Computed electronic permittivity and minimum direct gap of crystals that contain oxygen

The table lists the electronic permittivity and minimum direct gap of 9 crystals that contain oxygen, which we calculate with r2SCAN+D3(BJ)-ATM in the unnamed plane-wave code. The structures come from a prior relaxation with r2SCAN. The column for the mean atomic mass follows from each formula and needs no calculation.

| crystal | structure | electronic relative permittivity | minimum direct gap (eV) | mean atomic mass (u) |
|---|---|---|---|---|
| Mg2SiGeO6 | C2/m | 3.411 | 4.6 | 24.5 |
| ZrTi3O8 | Pm | 3.732 | 3.6 | 30.2 |
| MgZnO2 | Pmc2_1 | 3.389 | 2.7 | 30.4 |
| NbAlO4 | C2/m | 3.899 | 4.3 | 30.6 |
| HfSi3O8 | C222 | 3.403 | 5.7 | 32.6 |
| Mg2GeSnO6 | C2/m | 3.734 | 3.2 | 33.6 |
| YNbO4 | C2/m | 3.978 | 4.4 | 41.0 |
| Sr2ZrTiO6 | I4/m | 4.841 | 3.1 | 41.0 |
| LaNbO4 | C2/m | 4.131 | 4.1 | 49.3 |

The minimum direct gap does not follow the electronic permittivity in any clear way across these crystals. The minimum direct gap spans from 2.7 eV for MgZnO2 to 5.7 eV for HfSi3O8.